### Calculated density, volume per atom and minimum direct gap of crystals that contain silicon

Below are 7 crystals that contain silicon. Their density, volume per atom and minimum direct gap were computed at the PBE level with GPAW. Note on the mass column: it comes from the formula alone, not from the calculations. We expect the densities to be slightly low. The reason is that PBE usually gives volumes slightly larger than measured.

```
crystal      structure  mean atomic mass (u)  density (g/cm³)  volume per atom (Å³)  minimum direct gap (eV)
SiC2             P-3m1                  17.4              3.1                 9.276                     2.14
Mg2Si     antifluorite                  25.6              2.0                21.421                     1.86
Zr3Si3N8          Imm2                  33.6              4.7                11.858                     1.30
Si7Ge             Cmm2                  33.7              2.5                22.077                     0.41
Zr5SiN8           R-3m                  42.6              5.5                12.800                     0.93
Si6GeSn          P-42m                  45.0              3.3                22.572                     0.16
Hf5SiN8            I-4                  73.8              9.3                13.203                     1.85
```

Of all the crystals, Si6GeSn has the largest volume per atom, with 22.572 Å³. At the other end stands SiC2, with 9.276 Å³. The volume per atom and the minimum direct gap are roughly opposed here. A larger volume per atom generally comes with a smaller minimum direct gap. An example against the trend is Mg2Si compared with Zr3Si3N8. With 21.421 Å³ against 11.858 Å³, Mg2Si has the larger volume per atom. Its minimum direct gap, however, is larger: 1.86 eV against 1.30 eV. Split the table into two groups. The 3 crystals that contain nitrogen have a mean volume per atom of 12.620 Å³. The others have a mean of 18.837 Å³.